# Data on point defects in crystals that contain germanium: change in volume per atom and distance to the site's neighbours

For each of 10 point defects in crystals that contain germanium, the table gives the change in volume per atom and distance to the site's neighbours as calculated with PBE in GPAW 26.7.0.

```
crystal    crystal structure                                             defect  change in volume (%)  mean distance to neighbours (Å)
CoGe                   P2_13                         Fe-doped, cell of 32 atoms                 0.298                            2.660
SiGe5                     Cm  25% Ga, +1.5% biaxial strain in the (11-20) plane                 0.055                            2.490
GeSnO4                  Cmmm                         Sb-doped, cell of 24 atoms                 4.862                            2.051
Si5GeSnC5               P3m1                                              20% B                 1.887                            2.130
Si5GeN8                  I-4                         Sb-doped, cell of 28 atoms                 4.843                            2.115
Si7GeC6                   Cm                                           14.3% Al                 2.250                            2.058
Ge                  P6_3/mmc   12.5% Ga, −3% biaxial strain in the (0001) plane                 1.209                            2.484
Si7Ge9                  P3m1                          P-doped, cell of 48 atoms                 0.043                            2.412
Ti2Si3Ge                  C2                                           16.7% As                 1.442                            2.752
Si2GeN4                   Cc                         Bi-doped, cell of 28 atoms                 4.841                            2.168
```

Crystals with a larger change in volume per atom tend to have a smaller distance to the site's neighbours. One departure from the tendency involves Ti2Si3Ge with 16.7% As and P-doped Si7Ge9. Although Ti2Si3Ge with 16.7% As has the larger change in volume per atom of the two, at 1.442 % against 0.043 %, its distance to the site's neighbours of 2.752 Å is larger than the 2.412 Å of P-doped Si7Ge9. At 4.862 %, the change in volume per atom of Sb-doped GeSnO4 is the largest in the table. The change in volume per atom of P-doped Si7Ge9, at 0.043 %, is the smallest.